Crystals that contain hafnium compared by band gaps

Calculated values only: band gaps of 10 crystals that contain hafnium, obtained with the unnamed code at the r2SCAN+rVV10 level. The column for mean atomic mass is taken from the formula of each crystal.

| crystal | mean atomic mass (u) | band gap (eV) |
|---|---|---|
| HfOs (CsCl type) | 184 | 0.0 |
| HfS2 (CdI2 type) | 81 | 1.3 |
| HfI4 (C2/c) | 137 | 2.3 |
| Hf2N2O (C2/m) | 80 | 2.4 |
| Hf2N2O (Cc) | 80 | 2.8 |
| Ba2HfO4 (I4/mmm) | 74 | 3.8 |
| SrHfO3 (cubic perovskite) | 63 | 4.4 |
| HfO2 (CdI2 type) | 70 | 4.9 |
| HfO2 (Pca2_1) | 70 | 4.9 |
| HfO2 (P4_2/nmc) | 70 | 5.2 |

Between HfOs (0.0 eV) and HfO2 (P4_2/nmc) (5.2 eV) lies the whole spread of band gap in this table. Crystals with a larger band gap mostly have a lower mean atomic mass, though not in every case. HfO2 (P4_2/nmc) and SrHfO3 go against this: HfO2 (P4_2/nmc) has the larger band gap (5.2 eV against 4.4 eV), yet its mean atomic mass is higher, 70 u against 63 u. Splitting the table, the 7 crystals that contain oxygen give a mean band gap of 4.1 eV, and the remaining ones 1.2 eV.